# Overview of formation energy and density of states near the Fermi level in crystals of two elements

This page collects the formation energy and density of states near the Fermi level of 10 crystals of two elements, as calculated with PBEsol in VASP.

<table>
<tr><th>crystal</th><th>formation energy (eV/atom)</th><th>DOS within 0.2 eV of the Fermi level (states/eV per atom)</th></tr>
<tr><td>InAu4 (P-6m2)</td><td>0.024</td><td>0.287</td></tr>
<tr><td>Al2Ga (C2/m)</td><td>0.013</td><td>0.390</td></tr>
<tr><td>Ca2Sn (P6_3/mmc)</td><td>-0.695</td><td>0.123</td></tr>
<tr><td>Si2Sn (antifluorite)</td><td>0.691</td><td>0.596</td></tr>
<tr><td>Cu3Te2 (P4mm)</td><td>-0.035</td><td>0.383</td></tr>
<tr><td>GeP3 (R-3m)</td><td>-0.047</td><td>0.217</td></tr>
<tr><td>MnGe2 (I4/mcm)</td><td>-0.121</td><td>0.594</td></tr>
<tr><td>LiIn7 (P-6m2)</td><td>-0.046</td><td>0.416</td></tr>
<tr><td>Co3P4 (Immm)</td><td>-0.205</td><td>0.688</td></tr>
<tr><td>AgAu3 (Pmmn)</td><td>-0.032</td><td>0.340</td></tr>
</table>

The table shows no clear relationship between the formation energy and the density of states near the Fermi level. Of all the entries, Co3P4 comes out with the highest density of states near the Fermi level (0.688 states/eV per atom) and Ca2Sn with the lowest density of states near the Fermi level (0.123 states/eV per atom).